Calculations with PBEsol in VASP yield the change in volume per atom, distance to the site's neighbours and maximum gap near the Fermi level of 13 tellurium-doped crystals that contain phosphorus, which the table collects.

```
crystal      crystal structure                                                                defect  change in volume (%)  mean distance to neighbours (Å)  max. gap near the Fermi level (eV)
AlGa2As2P                   Pm                                            Te-doped, cell of 24 atoms                 3.749                             2.70                                0.73
CaZn2P2                  P-3m1                                            Te-doped, cell of 30 atoms                 3.463                             2.76                                0.66
AlIn2AsP2                 P3m1                                            Te-doped, cell of 24 atoms                 2.484                             2.83                                0.59
Al5InP6                   C222                                            Te-doped, cell of 24 atoms                 2.407                             2.71                                1.29
Ga3InAs3P                   Pm                                            Te-doped, cell of 32 atoms                 2.359                             2.76                                0.27
Al4Ga2As3P3                 Pm                                            Te-doped, cell of 24 atoms                 2.100                             2.66                                1.29
Na9Sb2P                   Immm                                            Te-doped, cell of 24 atoms                 2.037                             3.49                                0.29
B3AsP2                    Imm2                                            Te-doped, cell of 30 atoms                 1.883                             2.21                                0.93
Ag3PS4                  Pmn2_1                                            Te-doped, cell of 32 atoms                 1.443                             2.46                                0.74
Al4As3P                   Pmm2                                            Te-doped, cell of 32 atoms                 1.098                             2.70                                1.21
Al3As2P                   P3m1  Te-doped, +1.2% biaxial strain in the (0001) plane, cell of 24 atoms                 0.992                             2.71                                0.84
Al3Ga3Sb2P4               Pmm2                                            Te-doped, cell of 24 atoms                 0.144                             2.71                                0.60
Al3SbAsP                  P3m1  Te-doped, +2.4% biaxial strain in the (0001) plane, cell of 24 atoms                -0.769                             2.71                                0.81
```

With 3.749 %, Te-doped AlGa2As2P has the largest change in volume per atom of all, while the change in volume per atom of Te-doped Al3SbAsP, -0.769 %, is the smallest in the table. No tendency connects the distance to the site's neighbours with the change in volume per atom among these crystals.